The 11 crystals that contain phosphorus in the table below are compared by their effective hole mass and band gap, which were computed with ABINIT at the PBE level. While the other values come from the calculations, the mean atomic mass is fixed by the formula of each crystal.

| crystal | structure | mean atomic mass (u) | hole mass (mₑ) | band gap (eV) |
|---|---|---|---|---|
| ScAlGaBP4 | P1 | 35 | 0.75 | 0.9 |
| Al3Ga2As2P3 | Cm | 46 | 0.36 | 1.4 |
| Al3Ga2SbAs2P2 | Cm | 55 | 0.34 | 0.8 |
| Al2BP3 | Pm | 26 | 0.34 | 0.9 |
| Al4AsP3 | Amm2 | 34 | 0.30 | 1.4 |
| Al3As2P | I-4m2 | 44 | 0.27 | 1.5 |
| AlGaInP3 | Imm2 | 51 | 0.23 | 1.3 |
| Al3GaSb2P2 | P-4m2 | 57 | 0.20 | 0.8 |
| Ga7InAs3P5 | Cm | 61 | 0.13 | 0.8 |
| AlGa6As5P2 | Cm | 63 | 0.11 | 0.7 |
| Ga5InAs3P3 | P3m1 | 65 | 0.10 | 0.5 |

The effective hole mass ranges from 0.10 mₑ for Ga5InAs3P3, which has the smallest effective hole mass, up to 0.75 mₑ for ScAlGaBP4, which has the largest effective hole mass. The effective hole mass and the mean atomic mass appear to be inversely linked, since a larger effective hole mass generally comes with a lower mean atomic mass in this set.

An example that breaks the trend is Al3Ga2As2P3, whose effective hole mass of 0.36 mₑ is larger than the 0.30 mₑ of Al4AsP3, but whose mean atomic mass of 46 u is higher than the 34 u of Al4AsP3. This is not the only exception, as the values for Al3Ga2SbAs2P2 and Al3As2P show too: at 0.34 mₑ, the effective hole mass of Al3Ga2SbAs2P2 is larger than the 0.27 mₑ of Al3As2P, but the mean atomic mass of Al3Ga2SbAs2P2, 55 u, is higher than the 44 u of Al3As2P.

The band gaps from PBE are usually smaller than the measured band gaps.